Table of mean nearest-neighbour distance, surface energy and work function for films that contain germanium

In the table, 10 films that contain germanium are given with their mean nearest-neighbour distance, surface energy and work function, which were obtained from PBEsol calculations in Quantum ESPRESSO 7.5.

```
crystal	crystal structure	film	mean nearest-neighbour distance (Å)	surface energy (J/m²)	work function (eV)
HfTiSi2Ge2(100)	C2	8.7 Å	2.58	1.74	4.2
NbGeSb(100)	P4/nmm	3.7 Å	2.65	1.60	4.3
TiVSi3Ge(100)	C2	6.2 Å	2.49	2.04	4.3
TaGe2(0001)	P6_222	11.2 Å	2.60	2.03	4.4
TiPdGe(10-10)	P-62m	13.2 Å	2.53	1.84	4.4
Pd2SiGe(100)	Pmn2_1	7.0 Å	2.41	1.47	4.6
CoPdGe2(100)	Pmn2_1	5.1 Å	2.34	1.57	4.6
PdGe(100)	Pnma	8.6 Å	2.48	1.57	4.7
Mn3Ge(111)	Cu3Au type	6.2 Å	2.47	2.10	4.7
Al2Ni9Ge(0001)	P-3m1	12.2 Å	2.46	2.29	5.0
```

Among the listed crystals, the mean nearest-neighbour distance is largest for NbGeSb(100), at 2.65 Å, and smallest for CoPdGe2(100), at 2.34 Å. A tendency can be seen for the work function to be smaller in crystals whose mean nearest-neighbour distance is larger. This does not hold for every pair. TaGe2(0001) has a larger mean nearest-neighbour distance than TiVSi3Ge(100) (2.60 Å against 2.49 Å), but a larger work function (4.4 eV against 4.3 eV).